In this example, SevenNet and SevenNet-l3i5 were used to calculate the density and volume per atom for 15 crystals of space group I4/m that contain oxygen, and the results are collected in the table below. Unlike the other columns, the mean atomic mass comes from the formula alone, not from the calculations. Remember that some of these crystals exist only on paper, and calculations of this kind do not show whether all of them can be made.

| crystal | mean atomic mass (u) | density (g/cm³) | volume per atom (Å³) |
|---|---|---|---|
| Sr2TiNbO6 | 41.2 | 5.302 | 12.904 |
| ZrHfPb2O6 | 78.0 | 9.003 | 14.388 |
| Ca2ZrTiO6 | 31.5 | 4.174 | 12.541 |
| HfSnPb2O6 | 80.8 | 9.515 | 14.094 |
| Sr2HfSnO6 | 56.8 | 6.818 | 13.845 |
| MoTeO6 | 39.9 | 4.932 | 13.449 |
| Ca2ZrSnO6 | 38.6 | 4.801 | 13.354 |
| HfNbPb2O6 | 78.2 | 9.254 | 14.028 |
| Ca2ZrHfO6 | 44.6 | 5.523 | 13.405 |
| Sr2TiSnO6 | 43.8 | 5.597 | 12.989 |
| Ca2NbRuO6 | 37.0 | 5.008 | 12.273 |
| Sr2ZrSnO6 | 48.1 | 5.670 | 14.092 |
| Ca2TaAlO6 | 38.4 | 5.576 | 11.439 |
| Sr2PtTeO6 | 59.4 | 7.095 | 13.900 |
| NbPb2BiO6 | 81.2 | 8.755 | 15.406 |

Looking down the column, HfSnPb2O6 has the highest density in the table (9.515 g/cm³), while Ca2ZrTiO6 has the lowest (4.174 g/cm³). Next, compare density and mean atomic mass. In this table, a higher density usually goes along with a higher mean atomic mass. Exceptions do occur, such as HfNbPb2O6 compared with NbPb2BiO6. With 9.254 g/cm³ against 8.755 g/cm³, HfNbPb2O6 has the higher density, but its mean atomic mass (78.2 u) is lower than that of NbPb2BiO6 (81.2 u). Compare the volumes per atom: 15.406 Å³ for NbPb2BiO6 and 14.028 Å³ for HfNbPb2O6. This explains why NbPb2BiO6 is the less dense crystal even though its atoms are heavier, because density is mean atomic mass divided by volume per atom. Here is a series in which only one element moves down its group: Sr2TiSnO6 5.597 g/cm³, Sr2ZrSnO6 5.670 g/cm³, Sr2HfSnO6 6.818 g/cm³. The density grows with each step. On average, the density is 9.132 g/cm³ for the 4 crystals that contain lead and 5.500 g/cm³ for the remaining ones.